This table collects the calculated density of states near the Fermi level and substitution energy of 11 zirconium-doped crystals that contain silicon. All values come from PBE calculations carried out in VASP 6.6.1.

```
crystal     crystal structure                      defect  DOS within 0.4 eV of the Fermi level (states/eV per atom)  substitution energy (eV)
SrNbRu2Si2               P4mm  Zr-doped, cell of 24 atoms                                                       0.76                     -1.38
Ti2TaVSi4                Pmm2  Zr-doped, cell of 32 atoms                                                       0.59                     -0.30
HfTiSi4                  Amm2  Zr-doped, cell of 54 atoms                                                       0.28                     -0.28
HfTi3Si4                   Pm  Zr-doped, cell of 32 atoms                                                       0.40                     -0.18
TiNbSi2                  Immm  Zr-doped, cell of 32 atoms                                                       0.54                     -0.10
Hf5Si3N              P6_3/mcm  Zr-doped, cell of 36 atoms                                                       0.38                     -0.09
Ti2CoNiSi8               Cmmm  Zr-doped, cell of 24 atoms                                                       0.38                     -0.06
TiSi2                    Cmcm  Zr-doped, cell of 30 atoms                                                       0.30                     -0.05
Ta2NbSi6                 C222  Zr-doped, cell of 36 atoms                                                       0.31                      0.08
TiTaSi4                  F222  Zr-doped, cell of 36 atoms                                                       0.28                      0.13
TaWSi4                   C2/m  Zr-doped, cell of 36 atoms                                                       0.26                      0.29
```

The substitution energies and densities of states near the Fermi level broadly run in opposite directions: crystals with a higher substitution energy mostly show a lower density of states near the Fermi level. Zr-doped Ti2CoNiSi8 is an exception: its substitution energy is higher than that of Zr-doped HfTiSi4 (-0.06 eV against -0.28 eV), yet its density of states near the Fermi level is higher (0.38 states/eV per atom against 0.28 states/eV per atom). Taking the 3 crystals that contain niobium separately gives a mean substitution energy of -0.47 eV, while the remaining crystals average -0.07 eV. At 0.29 eV, the substitution energy of Zr-doped TaWSi4 is the highest in the table. The substitution energy of Zr-doped SrNbRu2Si2, at -1.38 eV, is the lowest.

Only neutral defects are included, and their energies are stated relative to the pure elements as the source and sink of atoms.